Calculated values of Debye temperature, bulk modulus and minimum optical phonon frequency are given for 6 crystals that contain titanium. All calculations were carried out in LAMMPS at the rigid-ion Morse level.

| crystal | elastic Debye temperature (K) | bulk modulus (GPa) | min. optical phonon at Γ (cm⁻¹) |
|---|---|---|---|
| Ti2GeO6 (C222) | 338.62 | 97.8 | 13.2 |
| Ba2Zr2Ti3O12 (R-3) | 459.96 | 138.1 | 96.0 |
| Ba2TiSnO6 (P4/mmm) | 516.73 | 158.4 | 108.4 |
| TiO2 (Pbca) | 777.60 | 209.2 | 149.1 |
| Ti2SiGeO8 (C2/m) | 851.96 | 259.6 | 167.1 |
| TiO2 (I4_1/amd) | 673.16 | 189.3 | 258.1 |

- A tendency is seen for the Debye temperature to be higher where the minimum optical phonon frequency is higher.
- An exception to this tendency is TiO2 (I4_1/amd): its minimum optical phonon frequency is higher than that of TiO2 (Pbca) (258.1 cm⁻¹ against 149.1 cm⁻¹), yet its Debye temperature is lower (673.16 K against 777.60 K).
- At the upper end of the range of minimum optical phonon frequency lies TiO2 (I4_1/amd) with 258.1 cm⁻¹. At the lower end lies Ti2GeO6 with 13.2 cm⁻¹.